For 9 crystals of space group P4/mmm, bulk modulus and density were computed using r2SCAN in VASP, and the results are collected below.

```
crystal    bulk modulus (GPa)  density (g/cm³)
CsGeI2Br                   22            4.533
AcLa                       23            7.320
CsGeI2Cl                   23            4.336
Li2IBr                     25            3.841
CsGeI2F                    28            4.719
CaSnSe2                    53            4.900
Ba2TaAlO6                 174            7.465
K2TaNbO6                  203            5.760
Al4GaIr5                  252           13.987
```

The density mostly follows the bulk modulus: the higher the one, the higher the other, with some exceptions. Compare CsGeI2F with AcLa. The bulk modulus of CsGeI2F is 28 GPa, that of AcLa 23 GPa, and yet the density of CsGeI2F (4.719 g/cm³) is lower than that of AcLa (7.320 g/cm³). In CsGeI2F 28 GPa, CsGeI2Cl 23 GPa, CsGeI2Br 22 GPa, only one element changes, moving down its group, and each step lowers the bulk modulus. Mean bulk modulus: 24 GPa for the 4 crystals that contain iodine, 141 GPa for all others.